**Computed defect formation energy, maximum shift of a host atom and outward shift of the neighbours for nitrogen vacancies in crystals that contain nitrogen**

The values in the table are the defect formation energy, maximum shift of a host atom and outward shift of the neighbours of 9 nitrogen vacancies in crystals that contain nitrogen, each calculated with MACE-MPA-0 in MACE 0.3.16.

| crystal | crystal structure | defect | defect formation energy (eV) | max. shift of a host atom (Å) | mean outward shift of neighbours (Å) |
|---|---|---|---|---|---|
| AlGaB4N6 | Cm | N vacancy (site 6 of 6), cell of 35 atoms | 4.534 | 0.4 | 0.1 |
| Ge3Sn3N8 | P-6 | N vacancy (next to 2 Ge and 1 Sn), cell of 27 atoms | 1.173 | 0.4 | −0.1 |
| Ga3InN4 | Pm | N vacancy (site 4 of 4), cell of 31 atoms | 1.812 | 0.3 | −0.1 |
| GaInN2 | P3m1 | N vacancy (next to 1 Ga and 3 In), cell of 35 atoms | 1.083 | 0.2 | −0.1 |
| SiGe5N8 | R-3m | N vacancy (next to 4 Ge), cell of 27 atoms | 2.264 | 0.2 | 0.0 |
| Sc5Al2N7 | C2/m | N vacancy (site 2 of 4), cell of 41 atoms | 2.889 | 0.2 | 0.1 |
| AlGaPN | P3m1 | N vacancy (next to 1 Al and 3 Ga), cell of 35 atoms | 2.922 | 0.2 | 0.0 |
| YSc2In2N5 | C2/m | N vacancy (next to 3 In, 1 Sc and 2 Y), cell of 29 atoms | 2.005 | 0.1 | 0.0 |
| Al2GaN3 | Cm | N vacancy (site 3 of 6), cell of 35 atoms | 5.601 | 0.0 | 0.0 |

Where the outward shift of the neighbours was larger, the defect formation energy was usually higher too. One exception was the N vacancy in Sc5Al2N7 compared with the N vacancy in Al2GaN3. Its outward shift of the neighbours was larger, at 0.1 Å versus 0.0 Å, but its defect formation energy, at 2.889 eV, was lower than the 5.601 eV of the N vacancy in Al2GaN3. Among the 4 crystals that contain aluminium, the defect formation energy averaged 3.986 eV, against 1.667 eV among the rest.

The energies given were for neutral defects, measured against the pure elements as the source and sink of atoms.